## Calculated elastic constant C44 and elastic constant C33 of crystals of space group P4/mmm

In this round I calculated elastic constant C44 and elastic constant C33 for 9 crystals of space group P4/mmm using UPET 0.3.1 with PET-OMat-S, and I list the values here.

```
crystal    C44 (GPa)  C33 (GPa)
Li2AlPTe       19.08         58
Ba2MgHgO4       8.41         70
Mn2ZnAg        64.78        113
VAg3           47.74        130
Al4GaCu5       55.49        171
Al4Ni3Cu      112.71        187
ZnAl3Co12      90.36        199
ScTaPd6       101.69        240
NbGa2Ni9      121.53        261
```

On the whole, a higher elastic constant C44 is mostly found in the crystals whose elastic constant C33 is higher. The trend fails for Ba2MgHgO4 and Li2AlPTe. Ba2MgHgO4 leads in elastic constant C33, 70 GPa to 58 GPa, and yet its elastic constant C44 of 8.41 GPa is lower than the 19.08 GPa of Li2AlPTe. I find the highest elastic constant C33 for NbGa2Ni9, at 261 GPa, and the lowest elastic constant C33 for Li2AlPTe, at 58 GPa.